Results for crystals that contain boron: mean nearest-neighbour distance and Grüneisen parameter

In this experiment the mean nearest-neighbour distance and Grüneisen parameter of 6 crystals that contain boron were computed with PBEsol, and VASP 6.6.1 was used for all runs. The table collects the results.

| crystal | mean nearest-neighbour distance (Å) | Grüneisen parameter at 300 K |
|---|---|---|
| LuBSe3 (R-3c) | 2.116 | 0.40 |
| Al3BSb4 (P-4m2) | 2.549 | 0.59 |
| ZrB (rock salt) | 2.432 | 1.21 |
| Zr2AlB6 (R-3m) | 2.003 | 1.51 |
| Nb2VB6 (R-3m) | 1.956 | 1.67 |
| HfAlB4 (Pmmm) | 1.973 | 1.74 |

As a rule, where the Grüneisen parameter is larger, the mean nearest-neighbour distance is smaller. The Grüneisen parameter of Al3BSb4 is larger than that of LuBSe3, 0.59 compared with 0.40, and still its mean nearest-neighbour distance is larger: 2.549 Å for Al3BSb4, 2.116 Å for LuBSe3.